This section collects elastic constant C11 and shear modulus for 12 crystals that contain germanium. The values are results of PET-OMat-S calculations carried out with UPET 0.3.1.

| crystal | structure | C11 (GPa) | shear modulus (GPa) |
|---|---|---|---|
| Zr3Ag4Ge2 | P-62m | 169 | 45.8 |
| GeSn2N4 | R3m | 328 | 107.1 |
| WMoSi2Ge2 | P4mm | 327 | 139.6 |
| VSiGe | P4/nmm | 215 | 96.6 |
| Ge3Pb2C3 | P3m1 | 235 | 39.1 |
| GeS | R3m | 88 | 22.9 |
| Al2Ga2PdGe | R3m | 109 | 19.3 |
| Ge3C | P-4m2 | 140 | 49.0 |
| RuGe2 | fluorite | 149 | 21.1 |
| SiGe3Sn2 | P3m1 | 97 | 32.1 |
| MnFeGe4 | I422 | 217 | 69.8 |
| HfTiGe2 | R-3m | 155 | 33.5 |

There is a general tendency for the shear modulus to be higher in crystals whose elastic constant C11 is higher. An exception is found in Ge3Pb2C3 and VSiGe. The elastic constant C11 is 235 GPa for Ge3Pb2C3 and 215 GPa for VSiGe, so Ge3Pb2C3 has the higher elastic constant C11, while its shear modulus, 39.1 GPa, is lower than that of VSiGe, 96.6 GPa. The comparison of Al2Ga2PdGe with GeS also runs against the tendency. Although the elastic constant C11 of Al2Ga2PdGe is higher (109 GPa against 88 GPa), its shear modulus of 19.3 GPa is lower than the 22.9 GPa found for GeS. Among these crystals, WMoSi2Ge2 has the highest shear modulus (139.6 GPa), while Al2Ga2PdGe has the lowest (19.3 GPa).